Calculated estimated Vickers hardness and Debye temperature of crystals that contain nitrogen

This step of the workflow collects the estimated Vickers hardness and Debye temperature of 9 crystals that contain nitrogen, each calculated with r2SCAN+rVV10 using VASP 6.6.1.

```
crystal     structure  estimated Vickers hardness (GPa)  elastic Debye temperature (K)
BN        zinc blende                             60.99                        1939.38
GaN       zinc blende                             14.81                         591.07
GaIn3N4         P-43m                              9.41                         415.94
Ga3P2N           P3m1                              8.96                         460.49
InN          wurtzite                              8.40                         380.03
Al3P2N           P3m1                              8.34                         598.76
InN       zinc blende                              8.03                         372.08
In4AsN3         P-43m                              5.95                         311.27
In4AsPN2        P-42m                              5.24                         293.52
```

As a general tendency, the estimated Vickers hardness and the Debye temperature rise together: crystals whose estimated Vickers hardness is higher usually have a higher Debye temperature. Al3P2N and GaIn3N4 are one counterexample. The estimated Vickers hardness of GaIn3N4 (9.41 GPa) is higher than that of Al3P2N (8.34 GPa), but the Debye temperature of GaIn3N4 (415.94 K) is lower than that of Al3P2N (598.76 K).